Computed density of states near the Fermi level, surface energy and work function for a set of films with (001) faces that contain silicon

The table lists the density of states near the Fermi level, surface energy and work function of 18 films with (001) faces that contain silicon, which I calculated with PBE in VASP 6.6.1.

```
crystal,crystal structure,film,DOS within 0.2 eV of the Fermi level (states/eV per atom),surface energy (J/m²),work function (eV)
HfSi(001),Pnma,13.1 Å,0.6,2.336,4.05
TiTa2Si4Ge2(001),C222,13.4 Å,0.6,2.414,4.20
ZrTa2Si6(001),C222,20.1 Å,0.4,2.325,4.12
Ni3Si2Ge(001),Pmmn,4.8 Å,0.5,1.269,4.38
NiRuSiGe(001),P2_1/m,12.9 Å,0.4,1.449,4.49
Co2PtSi6(001),Immm,17.3 Å,0.4,1.714,4.87
TiSiGe(001),P2/c,6.1 Å,0.7,1.604,4.62
TiSi(001),Pnma,5.0 Å,1.3,2.370,4.30
WSiGe(001),C2/m,6.1 Å,0.7,1.364,4.77
CoPdSi2(001),P2_1,4.7 Å,0.6,0.923,4.71
Ta2WSi6(001),C222,19.7 Å,0.5,2.182,4.09
NiSi(001),P2_13,9.0 Å,0.3,0.846,4.72
CoNiSiGe(001),P2_1/m,11.9 Å,0.6,1.604,4.42
CoNiSi2(001),P2_1,17.9 Å,0.5,1.234,4.75
TiNiSi(001),Pnma,7.0 Å,1.0,2.564,3.93
W3Mo2Si10(001),Fmmm,11.4 Å,0.5,2.293,4.29
MoSiGe(001),Cmcm,9.3 Å,0.6,1.843,4.26
CoNi2Si6(001),Immm,17.1 Å,0.2,1.288,4.75
```

The work function ranges from 3.93 eV for TiNiSi(001) to 4.87 eV for Co2PtSi6(001). Crystals with a larger work function mostly have a lower surface energy. Co2PtSi6(001) and Ni3Si2Ge(001) go against this. Co2PtSi6(001) has the larger work function of the two (4.87 eV against 4.38 eV), but its surface energy of 1.714 J/m² is higher than the 1.269 J/m² of Ni3Si2Ge(001). TiSi(001) and Ta2WSi6(001) are a further exception: TiSi(001) has the larger work function (4.30 eV against 4.09 eV), yet its surface energy is higher than that of Ta2WSi6(001) (2.370 J/m² against 2.182 J/m²). The mean work function is 4.70 eV for the 5 crystals that contain cobalt and 4.32 eV for the remaining ones.